Computed formation energy, maximum atomic spin moment and volume per atom for crystals of space group R-3c

Calculations with PBE+U in VASP 6.6.1 yield the formation energy, maximum atomic spin moment and volume per atom of the 15 crystals of space group R-3c in the table.

| crystal | formation energy (eV/atom) | max. spin moment of an atom (μB) | volume per atom (Å³) |
|---|---|---|---|
| Sr3VAuO6 | -2.497 | 0.0 | 14.49 |
| Sr3ScCoO6 | -2.970 | 0.0 | 13.39 |
| NaSr3VO6 | -2.833 | 0.0 | 14.12 |
| Sr3VAgO6 | -2.593 | 0.0 | 14.38 |
| Ba3NiRhO6 | -2.256 | 1.8 | 15.42 |
| Sr3NiIrO6 | -2.292 | 1.8 | 13.89 |
| Ba3LaCrO6 | -3.055 | 2.9 | 17.11 |
| Ca3MnZnO6 | -2.691 | 3.0 | 11.95 |
| LaFeO3 | -2.864 | 4.2 | 12.40 |
| Sr3InFeO6 | -2.578 | 4.2 | 14.41 |
| FeBO3 | -2.277 | 4.3 | 9.27 |
| Ba3MnPdO6 | -2.374 | 4.6 | 15.88 |
| EuBe7Au3 | -0.008 | 6.7 | 14.53 |
| EuAl2B2O7 | -3.246 | 6.7 | 14.39 |
| Ca3GdNiO6 | -2.842 | 6.8 | 12.87 |

No evident pattern links the volume per atom to the formation energy among these crystals. The formation energy of EuBe7Au3, -0.008 eV/atom, is the highest in the table, and that of EuAl2B2O7, -3.246 eV/atom, is the lowest. Sr3VAuO6 and EuBe7Au3 have nearly the same volume per atom, 14.49 Å³ and 14.53 Å³, but clearly different values of formation energy, -2.497 eV/atom and -0.008 eV/atom.